We look at the minimum direct gaps of 9 crystals that contain arsenic. The numbers are calculated, not measured. The method is TASK, and the program is VASP 6.6.1. Before these calculations, all structures had been relaxed with HSE06. Unlike the other columns, the mean atomic mass is not computed. It is taken from the formula.

\begin{tabular}{lrrr}
\hline
crystal & structure & minimum direct gap (eV) & mean atomic mass (u) \\
\hline
SrZnAsF & P4/nmm & 1.6 & 61.73 \\
ZnSiAs2 & I-42d & 2.0 & 60.83 \\
Al2CuAsS2 & I-4m2 & 2.1 & 42.76 \\
MgSiAs2 & I-42d & 2.1 & 50.56 \\
Al4HgAs4Se & R3m & 2.2 & 68.72 \\
CaAl4As4Se & R3m & 2.7 & 52.67 \\
Al4GaAsP4 & Cm & 2.8 & 37.65 \\
BaMg2As2 & P-3m1 & 2.9 & 67.16 \\
SrMg2As2 & P-3m1 & 3.3 & 57.21 \\
\hline
\end{tabular}

There is no clear tendency linking the mean atomic mass to the minimum direct gap here. Of all crystals in the table, SrMg2As2 has the largest minimum direct gap, at 3.3 eV. The smallest minimum direct gap belongs to SrZnAsF, at 1.6 eV. The mean minimum direct gap is 2.8 eV for the 3 crystals that contain magnesium. It is 2.2 eV for the others.